For this exercise I calculated the mean nearest-neighbour distance and band gap of 13 crystals that contain strontium with BEEF-vdW, running VASP 6.6.1, and collected the results in the table below. The mean atomic mass in the table is not a result of the calculations. It follows from the formula alone.

| crystal | mean nearest-neighbour distance (Å) | mean atomic mass (u) | band gap (eV) |
|---|---|---|---|
| BaSrCu2Ge6 (Amm2) | 2.71 | 79 | 0.00 |
| SrCuGe3 (Fmm2) | 2.68 | 74 | 0.00 |
| BaSrCu2S2F2 (P4mm) | 2.50 | 57 | 1.68 |
| BaSrZr2O6 (R3m) | 2.25 | 50 | 3.34 |
| SrHf2PbO6 (Imm2) | 2.19 | 75 | 3.55 |
| Sr2SnO4 (I4/mmm) | 2.18 | 51 | 2.57 |
| SrGeO3 (cubic perovskite) | 2.09 | 42 | 0.00 |
| Sr2SiO4 (I4/mmm) | 2.05 | 38 | 4.20 |
| Sr2SiGeO6 (Pmma) | 2.02 | 37 | 0.60 |
| Sr2SiGeO6 (P4/mmm) | 2.02 | 37 | 0.76 |
| SrCo2O3 (Cmmm) | 2.01 | 42 | 0.00 |
| SrSiO3 (cubic perovskite) | 2.00 | 33 | 2.54 |
| BaSrO4 (Cmmm) | 1.92 | 48 | 3.00 |

Of all entries, BaSrCu2Ge6 has the largest mean nearest-neighbour distance, at 2.71 Å, and BaSrO4 the smallest, at 1.92 Å. As a rule, where the mean nearest-neighbour distance is larger, the mean atomic mass is higher too. Among the exceptions I count Sr2SiGeO6 (Pmma) and BaSrO4. Here the crystal with the larger mean nearest-neighbour distance, Sr2SiGeO6 (Pmma) (2.02 Å against 1.92 Å), has the lower mean atomic mass (37 u against 48 u). BaSrCu2S2F2 and SrHf2PbO6 likewise go against the trend. I get 2.50 Å and 2.19 Å for the mean nearest-neighbour distance of BaSrCu2S2F2 and SrHf2PbO6, so BaSrCu2S2F2 has the larger mean nearest-neighbour distance. Its mean atomic mass, however, is lower: 57 u for BaSrCu2S2F2 and 75 u for SrHf2PbO6. SrHf2PbO6 and Sr2SnO4 have nearly the same mean nearest-neighbour distance (2.19 Å and 2.18 Å) but clearly different mean atomic masses (75 u and 51 u).